# Table of minimum direct gaps: crystals of three elements

Using ABINIT 10.8.3 at the LDA level, I obtained the minimum direct gaps of 8 crystals of three elements, as listed below. Before these calculations, I relaxed the crystal structures with PBE+D3(BJ). I obtained the mean atomic mass from the formula of each crystal, not from the calculations.

```
crystal	structure	minimum direct gap (eV)	mean atomic mass (u)
GaInSe2	Pm	0.228	85.6
ZrHf3S8	C2/m	0.729	73.6
W3MoS8	Pmm2	1.377	75.3
ScB7N8	Amm2	1.538	14.5
TaSbCl8	P2	1.982	58.6
SiGeN2	R3m	2.177	32.2
Al2SeS	P-6m2	2.187	41.2
AlB3N4	Imm2	2.584	14.4
```

The minimum direct gap and the mean atomic mass tend to move in opposite directions: where the minimum direct gap is larger, the mean atomic mass is mostly lower. I note an exception in Al2SeS and ScB7N8: Al2SeS has the larger minimum direct gap (2.187 eV, against 1.538 eV for ScB7N8), while its mean atomic mass of 41.2 u is higher than the 14.5 u of ScB7N8. The minimum direct gap ranges from 0.228 eV for GaInSe2 up to 2.584 eV for AlB3N4. Split into two groups, the table gives a mean minimum direct gap of 2.100 eV for the 3 crystals that contain nitrogen and 1.301 eV for all others.